# Elastic constant C13, mean nearest-neighbour distance, longitudinal speed of sound and transverse speed of sound for a set of crystals of space group P3m1

This table contains 17 crystals of space group P3m1. Their elastic constant C13, mean nearest-neighbour distance, longitudinal speed of sound and transverse speed of sound were computed with MACE-MPA-0 in MACE 0.3.16.

| crystal | C13 (GPa) | mean nearest-neighbour distance (Å) | longitudinal speed of sound (km/s) | transverse speed of sound (km/s) |
|---|---|---|---|---|
| ZnBeCdS3 | 38.5 | 2.26 | 4.998 | 2.6 |
| Al2InN3 | 89.8 | 1.93 | 7.837 | 4.3 |
| CoCuSbAs | 65.2 | 2.47 | 4.295 | 2.1 |
| CoNi3SiGe | 101.5 | 2.34 | 5.481 | 2.3 |
| CuPdSn2 | 57.3 | 2.68 | 3.647 | 1.7 |
| MgHg3S2O2 | 55.7 | 2.33 | 3.224 | 1.4 |
| CdHg2S3 | 33.5 | 2.59 | 3.320 | 1.5 |
| TiNbN2 | 180.5 | 1.96 | 7.276 | 3.2 |
| In6As5N | 37.2 | 2.55 | 3.902 | 1.9 |
| NiAuSnBi | 59.1 | 2.69 | 3.294 | 1.6 |
| WMoGeC | 165.5 | 2.31 | 5.206 | 2.6 |
| NiPdPt | 136.0 | 2.62 | 4.581 | 2.2 |
| TiNbWC3 | 239.0 | 2.18 | 7.644 | 4.2 |
| Cu2PtRh | 106.7 | 2.62 | 4.537 | 2.2 |
| Zn2Cd2SeS3 | 34.8 | 2.44 | 4.221 | 2.1 |
| Si5GeSnC5 | 103.6 | 1.96 | 7.557 | 4.2 |
| FeMoAsP | 162.9 | 2.35 | 6.345 | 3.5 |

A general tendency is observed for the longitudinal speed of sound and the elastic constant C13 to rise together. One departure is seen for Al2InN3, whose longitudinal speed of sound of 7.837 km/s is higher than the 5.206 km/s of WMoGeC, while its elastic constant C13 of 89.8 GPa is lower than the 165.5 GPa of WMoGeC. A further exception is formed by Zn2Cd2SeS3 and NiAuSnBi: Zn2Cd2SeS3 has the higher longitudinal speed of sound of the two (4.221 km/s against 3.294 km/s), yet its elastic constant C13 is lower than that of NiAuSnBi (34.8 GPa against 59.1 GPa). A mean elastic constant C13 of 169.4 GPa is found for the 3 crystals that contain carbon. The others average 82.8 GPa.